**Table of elastic constant C11 and shear modulus for crystals that contain titanium**

Listed below are 11 crystals that contain titanium with their elastic constant C11 and shear modulus. These are calculated values, obtained with PET-MAD-S 1.6 in UPET.

| crystal | structure | C11 (GPa) | shear modulus (GPa) |
|---|---|---|---|
| Ti4PdPt3Sn4 | P-43m | 196.88 | 56 |
| Ti3Ta2NbC6 | P3m1 | 463.15 | 169 |
| TiWN | P31m | 390.44 | 108 |
| TiAl5 | P-3m1 | 121.29 | 23 |
| Ti2MoCN2 | P3m1 | 429.78 | 127 |
| TiIr2W | P4/mmm | 414.65 | 93 |
| Ti3AlSi | Pm-3m | 281.26 | 42 |
| TiSi2C3 | P6_3mc | 401.20 | 122 |
| TiAlCuW | F-43m | 169.51 | 33 |
| Ti2VCN2 | P3m1 | 459.02 | 154 |
| Ti3NbN4 | P4/mmm | 432.45 | 128 |

Crystals with a higher elastic constant C11 tend, on the whole, to have a higher shear modulus as well. For TiIr2W and TiWN the tendency is reversed. The elastic constant C11 is 414.65 GPa for TiIr2W and 390.44 GPa for TiWN, while the shear modulus is 93 GPa and 108 GPa, so that the shear modulus of TiIr2W is lower despite its higher elastic constant C11.